For 17 crystals of two elements, the densities of states near the Fermi level were calculated with HISS+SOC in the unnamed plane-wave code. The values are given below. Geometries: relaxed earlier with r2SCAN. Unlike the other columns, the mean atomic mass is fixed by the formula.

\begin{tabular}{lrrr}
\hline
crystal & structure & DOS within 0.2 eV of the Fermi level (states/eV per atom) & mean atomic mass (u) \\
\hline
In6Pd & P4/mmm & 0.37 & 114 \\
Ni4Mo & I4/m & 0.55 & 66 \\
Hf3C2 & R-3m & 0.42 & 112 \\
AlRu5 & P-6m2 & 0.51 & 89 \\
InCu3 & P6\_3/mmc & 0.26 & 76 \\
Ti3C2 & R-3m & 0.44 & 34 \\
Sc2Sb & P4/nmm & 0.70 & 71 \\
NiCu3 & P6\_3/mmc & 0.26 & 62 \\
In6Rh & P4/mmm & 0.40 & 113 \\
NbN & NiAs type & 0.12 & 53 \\
Ta2P3 & P-6m2 & 0.43 & 91 \\
Zr3C2 & R-3m & 0.39 & 60 \\
W2P3 & P-6m2 & 0.16 & 92 \\
Mo2P3 & P-6m2 & 0.14 & 57 \\
AlCu3 & P6\_3/mmc & 0.26 & 54 \\
CuRu5 & P-6m2 & 0.66 & 95 \\
In6Ni & P4/mmm & 0.36 & 107 \\
\hline
\end{tabular}

Sorting by the density of states near the Fermi level gives no clear ordering of the mean atomic mass. Mean density of states near the Fermi level: 0.24 states/eV per atom for the 3 crystals that contain phosphorus, 0.41 states/eV per atom for all others. No steady trend in the density of states near the Fermi level is found along Ti3C2 0.44 states/eV per atom, Zr3C2 0.39 states/eV per atom, Hf3C2 0.42 states/eV per atom, although only one element changes, down its group. The density of states near the Fermi level of Sc2Sb, 0.70 states/eV per atom, is the highest density of states near the Fermi level in the table. At the other end stands NbN with 0.12 states/eV per atom.